Distance to the site's neighbours and substitution energy of silicon-doped crystals that contain germanium, calculated values

For 11 silicon-doped crystals that contain germanium, the distance to the site's neighbours and substitution energy listed here were obtained from calculations with SevenNet-l3i5, carried out in SevenNet.

| crystal | crystal structure | defect | mean distance to neighbours (Å) | substitution energy (eV) |
|---|---|---|---|---|
| Ge2SnN4 | Imma | Si-doped, cell of 28 atoms | 2.13 | 1.68 |
| GeBiSbTe4 | – | Si-doped, sheet, cell of 28 atoms | 2.94 | 0.69 |
| Ge | Pm-3m | Si-doped, cell of 32 atoms | 2.57 | 0.36 |
| CaGaGe | P6_3/mmc | Si-doped, cell of 36 atoms | 2.50 | 0.16 |
| ZnAg2GeTe4 | I-4 | Si-doped, cell of 32 atoms | 2.56 | -0.08 |
| NiPdGe | P4/nmm | Si-doped, cell of 24 atoms | 2.46 | -0.64 |
| FeCo2Ge | Heusler | Si-doped, cell of 32 atoms | 2.42 | -0.72 |
| Ge7C | P-43m | Si-doped, cell of 32 atoms | 2.44 | -2.39 |
| Mg2GeSnO6 | R3 | Si-doped, cell of 40 atoms | 1.85 | -2.52 |
| ZrHfGe2O8 | I-4 | Si-doped, cell of 24 atoms | 1.68 | -2.98 |
| Sc2Ge2O7 | C2/m | Si-doped, cell of 33 atoms | 1.65 | -3.39 |

The distance to the site's neighbours generally increases with the substitution energy. Where the substitution energy is higher, the distance to the site's neighbours is for the most part larger too. The tendency does not hold for Si-doped Ge2SnN4 and Si-doped ZnAg2GeTe4. With a substitution energy of 1.68 eV, Si-doped Ge2SnN4 lies above Si-doped ZnAg2GeTe4 at -0.08 eV, yet the distance to the site's neighbours of Si-doped Ge2SnN4 is smaller, with 2.13 Å against 2.56 Å. At the upper end of the range in distance to the site's neighbours stands Si-doped GeBiSbTe4, with 2.94 Å. At the lower end stands Si-doped Sc2Ge2O7, with 1.65 Å. The 3 crystals that contain oxygen have a mean distance to the site's neighbours of 1.73 Å, while the remaining crystals have a mean of 2.50 Å.

The defects are neutral, and their energies refer to atoms exchanged with the pure elements.